Silicon-doped crystals: calculated change in volume per atom, distance to the site's neighbours and substitution energy

For 8 silicon-doped crystals I computed change in volume per atom, distance to the site's neighbours and substitution energy at the PBEsol level in SIESTA. The table gives the values.

```json
[
  {"crystal": "ScInCu2O4", "crystal structure": "P2/m", "defect": "Si-doped, cell of 32 atoms", "change in volume (%)": -4.14, "mean distance to neighbours (Å)": 1.830, "substitution energy (eV)": -1.673},
  {"crystal": "Cu3PSe4", "crystal structure": "Pmn2_1", "defect": "Si-doped, cell of 32 atoms", "change in volume (%)": 0.03, "mean distance to neighbours (Å)": 2.317, "substitution energy (eV)": -1.312},
  {"crystal": "Li4La2InTl", "crystal structure": "R-3m", "defect": "Si-doped, cell of 32 atoms", "change in volume (%)": -2.01, "mean distance to neighbours (Å)": 2.994, "substitution energy (eV)": -0.060},
  {"crystal": "Cu2ZnSnSe4", "crystal structure": "I-42m", "defect": "Si-doped, cell of 32 atoms", "change in volume (%)": -2.26, "mean distance to neighbours (Å)": 2.360, "substitution energy (eV)": -0.023},
  {"crystal": "MgIn2S4", "crystal structure": "I4_1/amd", "defect": "Si-doped, cell of 28 atoms", "change in volume (%)": -2.39, "mean distance to neighbours (Å)": 2.416, "substitution energy (eV)": 1.064},
  {"crystal": "AlInSbP", "crystal structure": "Pmm2", "defect": "Si-doped, cell of 32 atoms", "change in volume (%)": 0.41, "mean distance to neighbours (Å)": 2.514, "substitution energy (eV)": 1.349},
  {"crystal": "AlGaAg2O4", "crystal structure": "P-3m1", "defect": "Si-doped, cell of 32 atoms", "change in volume (%)": 0.28, "mean distance to neighbours (Å)": 1.849, "substitution energy (eV)": 1.779},
  {"crystal": "Li5NCl2", "crystal structure": "R-3m", "defect": "Si-doped, cell of 32 atoms", "change in volume (%)": 9.13, "mean distance to neighbours (Å)": 2.406, "substitution energy (eV)": 4.187}
]
```

The largest value of change in volume per atom in this set, 9.13 %, is that of Si-doped Li5NCl2. The smallest, −4.14 %, is that of Si-doped ScInCu2O4. On the whole, a larger change in volume per atom goes with a higher substitution energy in this table. Si-doped Cu3PSe4 and Si-doped MgIn2S4 are an exception. Si-doped Cu3PSe4 has the larger change in volume per atom (0.03 % against −2.39 %). Yet its substitution energy is lower, at −1.312 eV against 1.064 eV. For the 4 crystals that contain indium, the change in volume per atom averages −2.03 %. For all other crystals in the table it averages 1.80 %.

Here every defect is neutral, and the energies count atoms as exchanged with the pure elements.